For 9 crystals of space group R3m, effective hole mass, effective electron mass and volume per atom were calculated with PBEsol in GPAW 26.7.0, and the table gives the results.

```
crystal      hole mass (mₑ)  electron mass (mₑ)  volume per atom (Å³)
TiSi2N4                1.00               0.767                 9.209
SnSiO3                 0.40               0.318                10.035
NaAsSe2                0.67               0.140                22.857
MgTiO3                 1.46               0.433                11.628
LaTa3Pb3O12            0.84               0.702                13.144
Zn2SeS                 0.28               0.132                20.719
InAlSb2                0.08               0.038                31.570
AlBSbAs                0.22               0.324                20.499
ScAgSe2                0.30               0.611                22.918
```

At the ends of the volume per atom range stand TiSi2N4, with 9.209 Å³, and InAlSb2, with 31.570 Å³. As a rule, though not in every case, the crystals with a larger effective hole mass have a smaller volume per atom. NaAsSe2 and AlBSbAs go against this tendency. The effective hole mass of NaAsSe2 is 0.67 mₑ and that of AlBSbAs is 0.22 mₑ, but the volume per atom of NaAsSe2, 22.857 Å³, is larger than that of AlBSbAs, 20.499 Å³. The tendency likewise fails for LaTa3Pb3O12 against SnSiO3: a larger effective hole mass (0.84 mₑ against 0.40 mₑ) goes with a larger volume per atom (13.144 Å³ against 10.035 Å³).